In this example, SIESTA and vdW-DF-cx were used to calculate the effective hole mass, density and mean nearest-neighbour distance for 18 crystals of four elements, and the results are collected in the table below.

| crystal | structure | hole mass (mₑ) | density (g/cm³) | mean nearest-neighbour distance (Å) |
|---|---|---|---|---|
| AlGaB2N4 | Amm2 | 0.638 | 4.335 | 1.702 |
| Li4Si2PN3 | Amm2 | 0.920 | 1.517 | 1.853 |
| GaBAsN | P-6m2 | 0.206 | 4.266 | 1.916 |
| Al2GaInN4 | P-42m | 0.468 | 5.078 | 1.955 |
| Li3Al2GaO6 | C2/m | 1.408 | 3.873 | 1.986 |
| LaAl2BiO6 | P4/nbm | 1.047 | 7.594 | 2.025 |
| LaAl2BiO6 | P4_2/mcm | 1.176 | 7.591 | 2.027 |
| ZrTiPb2O6 | I4mm | 0.491 | 8.084 | 2.076 |
| TaSn2BiO6 | R-3 | 0.553 | 8.204 | 2.128 |
| TaPb2BiO6 | R-3 | 1.596 | 9.893 | 2.147 |
| HfTi3N4Cl4 | Cmm2 | 0.346 | 4.147 | 2.159 |
| K2NaRhF6 | Fm-3m | 6.022 | 3.574 | 2.206 |
| Y2ScAlN4 | Cmmm | 0.318 | 5.056 | 2.241 |
| AlCuAsCl | R3m | 0.363 | 3.794 | 2.360 |
| MgZnSeS | R3m | 0.346 | 3.569 | 2.415 |
| LaBiS2O | P4/nmm | 1.450 | 6.260 | 2.544 |
| La3YI4O4 | I4mm | 0.699 | 5.934 | 2.675 |
| Na10In2Se7S | Pm | 0.543 | 3.294 | 2.748 |

A first guess might be that density and effective hole mass go together, but in this table they show no clear relation.